### Calculated bulk modulus, Young's modulus and minimum optical phonon frequency of crystals of four elements

Table entries give the bulk modulus, Young's modulus and minimum optical phonon frequency for 14 crystals of four elements. These values come from PBEsol calculations carried out in the unnamed code. The column of mean atomic masses is derived from the formula, not from the calculations.

\begin{tabular}{lrrrrr}
\hline
crystal & structure & bulk modulus (GPa) & Young's modulus (GPa) & min. optical phonon at Γ (cm⁻¹) & mean atomic mass (u) \\
\hline
TaAlCoIr & P4mm & 243 & 301.63 & 122 & 114.8 \\
Sr2MnSnO6 & P-3m1 & 72 & 76.16 & -118 & 44.5 \\
Zn3Hg2SeS4 & R3m & 66 & 62.84 & 21 & 80.5 \\
AlGa3PN3 & Cm & 148 & 204.82 & 90 & 38.6 \\
ZrHfAlN3 & I4mm & 261 & 458.74 & 96 & 56.5 \\
ZrTaCN & P4/mmm & 297 & 477.27 & 179 & 74.5 \\
Ti6AlInC2 & P4/mmm & 161 & 259.71 & 136 & 45.3 \\
ZrHfW2O8 & P2/m & 232 & 195.20 & 56 & 63.8 \\
MgHf2ZnO6 & R3 & 161 & 163.92 & 114 & 54.3 \\
Ba2CuO2F & R-3m & 50 & 36.98 & 45 & 64.9 \\
LuV4AgO12 & P-1 & 35 & 56.26 & 66 & 37.7 \\
TaNbMoP3 & P-6 & 216 & 331.25 & 170 & 77.1 \\
GaIn3Sb2As2 & P-4m2 & 50 & 59.16 & 27 & 100.9 \\
ZnCdHg4S6 & Cm & 63 & 48.66 & 26 & 97.7 \\
\hline
\end{tabular}

A higher bulk modulus usually goes together with a higher Young's modulus in this table. The tendency does not hold for ZrHfW2O8 and Ti6AlInC2: ZrHfW2O8 has the higher bulk modulus, 232 GPa against 161 GPa, but a lower Young's modulus, 195.20 GPa against 259.71 GPa. The 3 crystals that contain nitrogen have a mean Young's modulus of 380.28 GPa. For the others, the mean is 144.71 GPa. A negative value in this table denotes an imaginary phonon frequency. An imaginary frequency indicates that the structure is not stable in this form.